The table below gives the distance to the site's neighbours and change in volume per atom of 11 point defects in crystals that contain calcium. All values come from r2SCAN calculations carried out in GPAW 26.7.0.

| crystal | crystal structure | defect | mean distance to neighbours (Å) | change in volume (%) |
|---|---|---|---|---|
| CaHClO | P6_3mc | 25% P | 1.4115 | 11.816 |
| CaMgFeH6 | F-43m | In-doped, cell of 36 atoms | 1.9032 | 7.862 |
| CaSb2O6 | P-31m | 16.7% N | 2.0671 | 2.112 |
| CaCuP | P6_3/mmc | S-doped, cell of 24 atoms | 2.3936 | 0.240 |
| CaTe2 | Pa-3 | As-doped, cell of 24 atoms | 2.5477 | -1.047 |
| Ca3Cu8 | Im-3m | 6.25% Cd | 2.6079 | 3.466 |
| Ca2Sc2P2C | P-6m2 | 25% Ge | 3.0020 | 1.621 |
| CaIn2Si2 | P4mm | 25% Mg | 3.0212 | -1.693 |
| CaB6 | Pm-3m | Sr-doped, cell of 28 atoms | 3.0534 | 0.985 |
| CaAl2 | cubic Laves | 25% Zr | 3.2448 | -5.478 |
| Ca2AuAs | Immm | 25% Na, −3% biaxial strain in the (110) plane | 3.2627 | -1.351 |

CaHClO with 25% P shows the largest change in volume per atom in the table (11.816 %), while CaAl2 with 25% Zr shows the smallest (-5.478 %). A larger distance to the site's neighbours tends to go with a smaller change in volume per atom in this table. One exception concerns Ca3Cu8 with 6.25% Cd and S-doped CaCuP: Ca3Cu8 with 6.25% Cd has the larger distance to the site's neighbours, 2.6079 Å compared with 2.3936 Å, but its change in volume per atom, 3.466 %, is larger than the 0.240 % of S-doped CaCuP.